## Point defects in crystals that contain oxygen, calculated maximum atomic spin moment and maximum gap near the Fermi level

For 10 point defects in crystals that contain oxygen, the maximum atomic spin moment and maximum gap near the Fermi level were calculated with PBEsol using VASP 6.6.1. The results are given below.

| crystal | crystal structure | defect | max. spin moment of an atom (μB) | max. gap near the Fermi level (eV) |
|---|---|---|---|---|
| GeO2 | P4_2/mnm | Fe-doped, cell of 24 atoms | 1.59 | 0.4 |
| Mg5ZnO6 | C2/m | 10% Au | 0.45 | 0.7 |
| TiMnO3 | R-3 | Ti-on-Mn antisite, cell of 40 atoms | 4.22 | 0.6 |
| NaLiNb2O6 | R3 | F interstitial, cell of 41 atoms | 0.35 | 2.0 |
| LaLuSi2O7 | C2 | 25% Al | 0.20 | 4.5 |
| AlGaO3 | R-3 | Ga vacancy, cell of 39 atoms | 0.38 | 3.9 |
| MoO3 | – | 8.33% P, sheet | 0.34 | 0.6 |
| MnCr2O4 | spinel | O vacancy (site 2 of 2), cell of 27 atoms | 4.30 | 0.5 |
| GeSnO4 | Pnc2 | Ge vacancy, cell of 23 atoms | 0.47 | 1.5 |
| CO2 | Ima2 | 4.17% P | 0.41 | 3.0 |

Across the table, the maximum atomic spin moment generally falls as the maximum gap near the Fermi level rises. The tendency does not hold for CO2 with 4.17% P and MoO3 with 8.33% P. Although CO2 with 4.17% P has the larger maximum gap near the Fermi level, 3.0 eV compared with 0.6 eV, its maximum atomic spin moment of 0.41 μB is larger than the 0.34 μB of MoO3 with 8.33% P. The maximum atomic spin moment ranges from 0.20 μB for LaLuSi2O7 with 25% Al to 4.30 μB for the O vacancy in MnCr2O4.